Table of lattice parameter a, density of states near the Fermi level and density for crystals of the NiAs type

Calculations with PBE in VASP supplied the lattice parameter a, density of states near the Fermi level and density of the 17 crystals of the NiAs type shown in the table.

| crystal | a (Å) | DOS within 0.2 eV of the Fermi level (states/eV per atom) | density (g/cm³) |
|---|---|---|---|
| CuS | 3.598 | 0.756 | 5.306 |
| ZrS | 3.400 | 0.417 | 5.777 |
| NaS | 3.404 | 0.764 | 2.224 |
| ZrTe | 3.747 | 0.393 | 7.532 |
| NiAs | 3.648 | 0.594 | 7.626 |
| NaSb | 4.906 | 0.529 | 4.105 |
| AgTe | 4.490 | 0.625 | 7.680 |
| TaAs | 3.383 | 0.309 | 12.108 |
| GeS | 3.771 | 0.116 | 4.206 |
| DyBi | 4.414 | 2.211 | 9.154 |
| TaC | 3.135 | 0.418 | 13.547 |
| LaY | 3.680 | 1.489 | 5.409 |
| CaSi | 3.584 | 0.360 | 2.244 |
| WP | 3.226 | 0.385 | 12.235 |
| GaGe | 4.049 | 0.456 | 5.813 |
| CdTe | 4.341 | 0.215 | 6.833 |
| MnAs | 3.668 | 0.677 | 6.724 |

The density does not follow the lattice parameter a in any evident manner here. Although their lattice parameter a is almost equal (3.648 Å for NiAs, 3.584 Å for CaSi), the two crystals differ markedly in density, with 7.626 g/cm³ and 2.244 g/cm³.